The band gaps given here for 13 crystals of four elements are computed values. They come from PBE+U calculations carried out with SIESTA 5.4.2. The geometries used here come from an earlier relaxation with r2SCAN. The column for mean atomic mass needs no calculation. The formula of each crystal determines it.

```
crystal     structure  band gap (eV)  mean atomic mass (u)
SrCaHf2O6        Cmmm          3.643                 58.07
KScHf2O6         Amm2          3.383                 53.70
SrCaZr2O6        Cmmm          3.222                 40.61
NaTi2BiO6        P4mm          2.867                 42.37
Ba3Ti2SnO9       Cmmm          2.594                 51.36
ZrHf2Pb3O9       Cmmm          2.440                 80.92
Ba3Ti2SnO9       Amm2          2.267                 51.36
Sr2ZrTiO6      P4/mmm          2.227                 41.03
Mn2SeSO8         Amm2          2.091                 29.07
Ta2NbVO10          Pm          1.571                 47.55
LaZrNO2          Pmma          1.370                 55.23
LaHfNO2          Pmma          1.332                 72.68
LaTiNO2          Pmma          1.051                 46.56
```

The data give no sign of a systematic connection between band gap and mean atomic mass. The band gap of SrCaHf2O6 is the largest in this set, at 3.643 eV. At the other end, LaTiNO2 has a band gap of 1.051 eV. Averaged over the 3 crystals that contain nitrogen, the band gap is 1.251 eV. Averaged over the rest, it is 2.631 eV.